**A table of effective hole mass and band gap for crystals of space group P3m1**

For this table we took 9 crystals of space group P3m1 and ran PBE calculations in CP2K to get their effective hole mass and band gap. We did not relax the structures in these runs. That had been done beforehand with PBEsol. Mean atomic mass was taken straight from the formula rather than from the calculations.

```
crystal        hole mass (mₑ)  mean atomic mass (u)  band gap (eV)
MgCd4Hg3Se4S4            0.15                    95            0.4
ZnSnSe2                  0.36                    86            0.3
Al4GaInSb6               0.15                    85            0.3
Zn5SnS6                  0.56                    53            0.3
AlGaInP3                 0.24                    51            1.1
Y3Sc2InN6                0.43                    46            0.5
YAlGa2N4                 0.86                    39            2.0
Al2Ga3InN6               0.71                    38            1.1
Mg8SeS7                  0.69                    31            2.6
```

There was a rough trend the other way round: a larger effective hole mass tended to come with a lower mean atomic mass. Take YAlGa2N4 and Mg8SeS7. YAlGa2N4 had a larger effective hole mass (0.86 mₑ vs. 0.69 mₑ) but a higher mean atomic mass (39 u vs. 31 u), which went against the trend. Among the 3 crystals that contain nitrogen, the average effective hole mass was 0.67 mₑ, against 0.36 mₑ among all the others.